For 12 crystals of space group Pm, the table gives the shear modulus, formation energy and volume per atom as calculated in MACE 0.3.16 at the MACE-MPA-0 level.

```
crystal         shear modulus (GPa)  formation energy (eV/atom)  volume per atom (Å³)
ZnBe2CdO4                        62                     -1.9537                 10.17
MnFe4Ni3Pt2                      82                     -0.1174                 12.76
Al3Ni2Cu                         52                     -0.2742                 12.91
Ti4CoNi2IrSi4                    82                     -0.8818                 13.60
Cu3AgPt2                         55                     -0.0584                 14.32
Ti5Pd3Si8                        44                     -0.5376                 14.73
Nb3MoSi4                         81                     -0.4764                 15.07
NiPt3Si2Ge2                      57                     -0.5335                 15.25
Zn2Cd2Se3S                       19                     -0.6747                 25.94
BiSb2As5Te6                      15                     -0.0336                 29.30
Al2GaIn3Sb3As3                   22                     -0.2107                 29.48
Ba2SrCa3Hg4                      10                     -0.4337                 35.98
```

MnFe4Ni3Pt2 and Al3Ni2Cu share almost the same volume per atom (12.76 Å³ and 12.91 Å³). The shear modulus still differs clearly, 82 GPa for MnFe4Ni3Pt2 against 52 GPa for Al3Ni2Cu. Crystals with a larger volume per atom mostly have a lower shear modulus.

Nb3MoSi4 and Al3Ni2Cu go against this tendency. Nb3MoSi4 has the larger volume per atom (15.07 Å³ against 12.91 Å³), yet its shear modulus is higher: 81 GPa against 52 GPa. For the 4 entries that contain nickel, the mean shear modulus comes to 68 GPa. The other entries average 38 GPa.